# Crystals of space group Fd-3m compared by band gaps

We calculated the band gaps of 6 crystals of space group Fd-3m with PBE, running the calculations in VASP 6.6.1. The table gathers the results. Before these calculations, the crystal structures had been relaxed with a different method, r2SCAN. The mean atomic mass was not calculated in the usual sense. You can get it from the formula alone.

```
crystal  band gap (eV)  mean atomic mass (u)
Si3N4            3.422                 20.04
Ge3N4            2.239                 39.13
Sn3N4            0.499                 58.88
CsOs2O6          0.000                 67.71
HfTe2            0.000                144.56
AuPd             0.000                151.69
```

Sort the rows by mean atomic mass and the band gap mostly drops as you go, so a higher mean atomic mass usually means a smaller band gap. The 3 crystals that contain nitrogen have a mean band gap of 2.053 eV. For the others the mean is 0.000 eV.

Keep in mind that PBE tends to give band gaps that are smaller than measured values.